Here we look at 8 films with (11-20) faces that contain iodine. For each one, the electron affinity and minimum direct gap were calculated with HSE06@PBE, using GPAW. Note for beginners: the structures were not relaxed with the same method. That step was done beforehand with PBEsol.

| crystal | crystal structure | film | electron affinity (eV) | minimum direct gap (eV) |
|---|---|---|---|---|
| Mg2AsI(11-20) | P3m1 | 6.2 Å | 3.793 | 1.6 |
| Cd2PI(11-20) | R3m | 6.5 Å | 3.519 | 2.4 |
| Zn2AsI(11-20) | P3m1 | 6.2 Å | 3.266 | 2.6 |
| Ag2IBr(11-20) | R3m | 4.5 Å | 3.082 | 3.2 |
| Zn2PI(11-20) | P3m1 | 4.0 Å | 2.727 | 4.0 |
| KSr2AsI2(11-20) | P-6m2 | 6.7 Å | 2.183 | 0.9 |
| Ca2IN(11-20) | R-3m | 3.8 Å | 1.774 | 2.3 |
| BaSrPI(11-20) | R3m | 9.2 Å | 1.737 | 2.0 |

The largest minimum direct gap in this table is that of Zn2PI(11-20), 4.0 eV, while the smallest is that of KSr2AsI2(11-20), 0.9 eV. There is no clear link between the electron affinity and the minimum direct gap among these crystals. The 3 crystals that contain arsenic have a mean minimum direct gap of 1.7 eV, while the rest have a mean of 2.8 eV.